I calculated the elastic constant C12 and shear modulus for 10 crystals that contain niobium with SevenNet-l3i5, using SevenNet, and list the results below.

```json
[
  {"crystal": "Ta2NbN3", "structure": "P-6", "C12 (GPa)": 226.61, "shear modulus (GPa)": 126.5},
  {"crystal": "Hf2TiNbN4", "structure": "I-4m2", "C12 (GPa)": 196.39, "shear modulus (GPa)": 103.7},
  {"crystal": "TiNb2CN2", "structure": "P3m1", "C12 (GPa)": 169.05, "shear modulus (GPa)": 118.9},
  {"crystal": "NbAlPb2O6", "structure": "P4/mmm", "C12 (GPa)": 99.50, "shear modulus (GPa)": 90.7},
  {"crystal": "NbMnFe4", "structure": "P-6m2", "C12 (GPa)": 60.60, "shear modulus (GPa)": 73.8},
  {"crystal": "Nb4CN3", "structure": "Pm-3m", "C12 (GPa)": 163.35, "shear modulus (GPa)": 87.7},
  {"crystal": "Ta2Nb3N5", "structure": "P-6m2", "C12 (GPa)": 248.81, "shear modulus (GPa)": 188.7},
  {"crystal": "TaNb2CN2", "structure": "P-6m2", "C12 (GPa)": 217.34, "shear modulus (GPa)": 151.8},
  {"crystal": "Nb3SnPb2O9", "structure": "P4/mmm", "C12 (GPa)": 101.52, "shear modulus (GPa)": 55.8},
  {"crystal": "Ba2NbBiO6", "structure": "P4/mmm", "C12 (GPa)": 51.22, "shear modulus (GPa)": 55.8}
]
```

Among the 3 entries that contain tantalum, the shear modulus averages 155.7 GPa. The remaining crystals average 83.8 GPa. As a rule, a higher shear modulus goes with a higher elastic constant C12 in this table, with some exceptions. The tendency does not hold for NbMnFe4 and Nb3SnPb2O9. Although NbMnFe4 has the higher shear modulus, 73.8 GPa compared with 55.8 GPa, its elastic constant C12 of 60.60 GPa is lower than the 101.52 GPa of Nb3SnPb2O9. Whether all of these crystals can be made is not something these calculations show. Some of them exist only on paper.